In the following table, 8 crystals that contain tantalum are compared by their band gaps, as calculated with RPBE in Quantum ESPRESSO 7.5. The geometries come from an earlier relaxation with PBEsol. The chemical formula fixes the mean atomic mass, so this quantity requires no calculation.

| crystal | mean atomic mass (u) | band gap (eV) |
|---|---|---|
| TiTaCo9Mo (P4mm) | 71.3 | 0.0 |
| Ta3Nb3Co2S12 (P321) | 66.2 | 0.0 |
| TaNbP2 (Imm2) | 84.0 | 0.0 |
| TiTaCo9W (P4mm) | 78.6 | 0.0 |
| TaNbN2 (Imm2) | 75.5 | 0.6 |
| LaScTaNbO8 (Cm) | 48.8 | 3.2 |
| Li2TaNbO6 (R3) | 38.4 | 3.6 |
| YTaO4 (C2/c) | 55.6 | 4.1 |

Crystals with a larger band gap generally have a lower mean atomic mass. The tendency does not hold for TaNbN2 and Ta3Nb3Co2S12: TaNbN2 has the larger band gap of the two, 0.6 eV against 0.0 eV, but its mean atomic mass, 75.5 u, is higher than that of Ta3Nb3Co2S12, 66.2 u. Taken as a group, the 3 crystals that contain oxygen average 3.6 eV in band gap. The others average 0.1 eV.